**Data for crystals that contain oxygen: calculated band gap and density**

We calculated the band gap and density of 15 crystals that contain oxygen with r2SCAN. The calculations were run in VASP, and the results are collected in the table below. The mean atomic mass is given from the formula of each crystal. No calculation of the structure enters it.

```
crystal	structure	band gap (eV)	mean atomic mass (u)	density (g/cm³)
SiSn3O8	P-4m2	2.87	42.68	2.80
Ca2Ti2O5	P4/mmm	0.00	28.43	3.88
KSrNb2O6	P4/mmm	0.00	40.85	5.23
Ba3Nb2O8	R-3m	5.26	55.83	5.32
GaCuSeO	P3m1	0.00	57.06	5.57
Ba2SrTi3O9	P4/mmm	2.19	43.32	5.75
V4AlGaBi2O16	P1	2.17	40.60	5.84
Zn7CdO8	P3m1	0.56	43.63	5.85
BaCuO2	Cmmm	0.00	58.22	6.32
Sr3HfNb2O9	P4/mmm	0.00	51.41	6.37
HfSi2GeO8	C2/m	4.12	36.27	6.49
NbVAg2O6	Fm-3m	0.61	45.56	6.60
La4Si3O12	R-3m	4.49	43.78	6.70
NaPbO2	P4/mmm	0.00	65.55	7.91
SrHfSnPbO6	Pmmm	3.97	68.80	8.34
```

The density does not follow the band gap in any clear way across the crystals listed. Of the crystals listed, 3 contain silicon. Their mean band gap is 3.83 eV, while that of the others is 1.23 eV.

Whether all of these crystals can be prepared is not something these calculations can answer. Some are known only from calculations.